## Table of calculated volume per atom and density for crystals with the rock-salt structure

Listed below are the volume per atom and density of 7 crystals with the rock-salt structure, as calculated with LDA+SOC using VASP. The mean atomic mass is not a calculated quantity. It follows directly from the chemical formula.

```
crystal  mean atomic mass (u)  volume per atom (Å³)  density (g/cm³)
BaPb                   172.26                  42.8              6.7
KI                      83.00                  39.8              3.5
AgCl                    71.66                  19.2              6.2
TlS                    118.22                  22.7              8.6
KBr                     59.50                  32.5              3.0
NaI                     74.95                  30.7              4.1
PtRh                   149.00                  16.2             15.2
```

The densities and mean atomic masses in the table are broadly correlated: crystals with a higher density mostly show a higher mean atomic mass. One deviation from the trend is found when AgCl is compared with KI: with a higher density (6.2 g/cm³ against 3.5 g/cm³), AgCl nevertheless has a mean atomic mass that is lower (71.66 u against 83.00 u). Since density is the mean atomic mass divided by the volume per atom, the lower density of KI relative to AgCl results from the larger volume taken up by its atoms (39.8 Å³ against 19.2 Å³), despite their greater mass.